Table of lattice parameter a and minimum optical phonon frequency for crystals of space group R3m that contain phosphorus

Listed are 7 crystals of space group R3m that contain phosphorus with their lattice parameter a and minimum optical phonon frequency, all computed at the PBEsol+D3(BJ) level in SIESTA.

| crystal | a (Å) | min. optical phonon at Γ (cm⁻¹) |
|---|---|---|
| Ga4SbAsP2 | 3.99 | 40.12 |
| InBSbP | 3.88 | 62.87 |
| Ga2AsP | 3.91 | 63.24 |
| GaBSbP | 3.75 | 80.66 |
| Al2AsP | 3.93 | 80.80 |
| AlBSbP | 3.76 | 93.11 |
| AlGaPN | 3.44 | 111.98 |

Ga4SbAsP2 has the largest lattice parameter a in the table (3.99 Å), AlGaPN the smallest lattice parameter a (3.44 Å). As a rule, the lattice parameter a is smaller where the minimum optical phonon frequency is higher. Al2AsP and InBSbP run against the tendency. Al2AsP has the higher minimum optical phonon frequency, 80.80 cm⁻¹ against 62.87 cm⁻¹, yet the larger lattice parameter a, 3.93 Å against 3.88 Å.